This table holds calculated band gap and formation energy for 17 crystals of space group Amm2 that contain oxygen. The calculations used PBE and were run in CP2K. Mean atomic masses are given from the formula and are not calculation results.

```
crystal     mean atomic mass (u)  band gap (eV)  formation energy (eV/atom)
WGeO5                         48          0.000                      -1.690
NbMoO5                        38          0.000                      -2.218
LiTaO3                        47          2.813                      -2.707
HfMoO5                        51          0.000                      -2.492
Sr2ZrTiO6                     41          2.835                      -3.199
BaCaHf2O6                     63          3.813                      -3.385
Sr2ZrSnO6                     48          2.182                      -2.658
KHf2FeO6                      55          0.620                      -2.532
Ba2CaTi3O9                    40          2.258                      -3.095
Ta3VO10                       54          1.872                      -2.700
VPb2SbO6                      68          1.488                      -1.571
Zr3TiO8                       37          2.710                      -3.249
Sr2ZrPbO6                     57          0.569                      -2.417
NaLaSn2O6                     50          0.940                      -1.892
NaTaO3                        50          2.355                      -2.724
Rb3KHg2O4                     76          2.099                      -1.033
ZrSiGe2O8                     33          0.936                      -2.082
```

- Splitting the table, the 3 crystals that contain titanium average 2.601 eV in band gap. The others average 1.406 eV.
- In most cases, the crystal with the larger band gap has the lower formation energy.
- The tendency does not hold for Rb3KHg2O4 and HfMoO5. Here Rb3KHg2O4 has the larger band gap, 2.099 eV against 0.000 eV, but a higher formation energy, -1.033 eV/atom against -2.492 eV/atom.